Results for cadmium-doped crystals: change in volume per atom, substitution energy and distance to the site's neighbours

For 9 cadmium-doped crystals I computed the change in volume per atom, substitution energy and distance to the site's neighbours with PET-OMat-S in UPET. The table gives the results.

```
crystal     crystal structure                      defect  change in volume (%)  substitution energy (eV)  mean distance to neighbours (Å)
Al2O3                     R-3  Cd-doped, cell of 40 atoms                 6.407                      6.93                           2.1995
Li2Ta2PbO7             I4/mmm  Cd-doped, cell of 24 atoms                 4.065                      3.51                           2.2351
Ca2SnO4                  Pbam  Cd-doped, cell of 28 atoms                 1.060                      4.86                           2.2631
AlCuS2                  I-42d  Cd-doped, cell of 32 atoms                 2.387                      0.75                           2.5260
AlNi7                   Fm-3m  Cd-doped, cell of 32 atoms                 1.922                      2.43                           2.5760
Cu2AgSn                 P-6m2  Cd-doped, cell of 32 atoms                −0.157                      0.35                           2.7241
Al2GaSb3                 P3m1  Cd-doped, cell of 24 atoms                 1.299                      0.58                           2.7955
TiAu2                  I4/mmm  Cd-doped, cell of 27 atoms                 0.728                      0.96                           2.8810
TiSb2                  I4/mcm  Cd-doped, cell of 24 atoms                 0.077                      0.90                           3.0129
```

Of all entries, Cd-doped Al2O3 shows the largest change in volume per atom, at 6.407 %, while the smallest change in volume per atom belongs to Cd-doped Cu2AgSn, at −0.157 %. As a tendency, the crystals whose distance to the site's neighbours is larger have a smaller change in volume per atom. An exception to this tendency: Cd-doped AlNi7 has a distance to the site's neighbours of 2.5760 Å, above the 2.2631 Å of Cd-doped Ca2SnO4, but its change in volume per atom (1.922 %) is larger than that of Cd-doped Ca2SnO4 (1.060 %). All defects are neutral. Their energies are for atoms exchanged with the pure elements.